Band gap and ionisation energy of films with (11-20) faces

The table below lists band gap and ionisation energy for 11 films with (11-20) faces. All values are calculated, using PBE+D3 in CP2K. The structures were relaxed with PBE before these calculations.

| crystal | crystal structure | film | band gap (eV) | ionisation energy (eV) |
|---|---|---|---|---|
| LaLuO3(11-20) | P3m1 | 5.6 Å | 2.599 | 3.95 |
| GaAl3N4(11-20) | P3m1 | 7.9 Å | 2.385 | 5.70 |
| Cd5Te2Se2S(11-20) | R3m | 4.5 Å | 2.037 | 5.51 |
| RbLaO2(11-20) | R-3m | 5.6 Å | 1.358 | 2.71 |
| Ga2In2AsP3(11-20) | R3m | 10.2 Å | 0.999 | 5.14 |
| Li3P(11-20) | P6_3/mmc | 6.3 Å | 0.916 | 4.19 |
| Ga4SbAsP2(11-20) | R3m | 10.2 Å | 0.701 | 4.77 |
| CaZn2As2(11-20) | P-3m1 | 6.3 Å | 0.602 | 4.28 |
| GaInSb2(11-20) | R3m | 11.4 Å | 0.471 | 4.54 |
| K4ZnP2(11-20) | R-3m | 14.2 Å | 0.421 | 2.77 |
| CaCd2As2(11-20) | P-3m1 | 8.9 Å | 0.400 | 4.27 |

Sorting by band gap doesn't put the ionisation energies in any clear order. Of all these crystals, GaAl3N4(11-20) has the highest ionisation energy and RbLaO2(11-20) the lowest. The values are 5.70 eV and 2.71 eV. The mean ionisation energy is 5.04 eV for the 4 crystals that contain gallium. For all others it is 3.95 eV.